This table lists mean nearest-neighbour distance and band gap for 6 films with (11-20) faces that contain germanium. All values were calculated with r2SCAN in VASP 6.6.1.

```
crystal            crystal structure   film  mean nearest-neighbour distance (Å)  band gap (eV)
Ge2SnTe2Se(11-20)               P3m1  8.4 Å                                 2.72          0.936
Ge5C(11-20)                     P3m1  5.7 Å                                 2.20          0.000
GeC5(11-20)                     P3m1  8.3 Å                                 1.57          0.625
CoNiSi3Ge(11-20)                 R3m  5.7 Å                                 2.32          0.000
Si3Ge2C(11-20)                  P3m1  3.6 Å                                 2.07          0.773
SrGe2(11-20)               CdI2 type  6.2 Å                                 2.81          0.000
```

The mean nearest-neighbour distance ranges from 1.57 Å for GeC5(11-20) to 2.81 Å for SrGe2(11-20). Sorting by band gap gives no clear order in mean nearest-neighbour distance.